Calculated surface energy and work function of films with (311) faces

We report the surface energy and work function of 10 films with (311) faces. The values were obtained from r2SCAN calculations in VASP.

| crystal | crystal structure | film | surface energy (J/m²) | work function (eV) |
|---|---|---|---|---|
| Mg(311) | fcc | 9.5 Å | 0.81 | 3.7 |
| Ag(311) | fcc | 12.2 Å | 1.02 | 4.2 |
| Cu3Pd(311) | Cu3Au type | 6.6 Å | 1.80 | 4.7 |
| Pd(311) | fcc | 8.2 Å | 1.80 | 5.0 |
| Pt(311) | fcc | 5.9 Å | 1.81 | 6.0 |
| GaFe3(311) | Cu3Au type | 4.3 Å | 2.07 | 4.6 |
| Fe3Pt(311) | Cu3Au type | 5.5 Å | 2.24 | 4.3 |
| SrB6(311) | Pm-3m | 6.3 Å | 2.51 | 3.6 |
| Ta(311) | bcc | 4.5 Å | 2.89 | 3.9 |
| Ir(311) | fcc | 10.4 Å | 3.10 | 5.3 |

The surface energy is highest for Ir(311) and lowest for Mg(311). The data give no clear sign that the surface energy depends on the work function.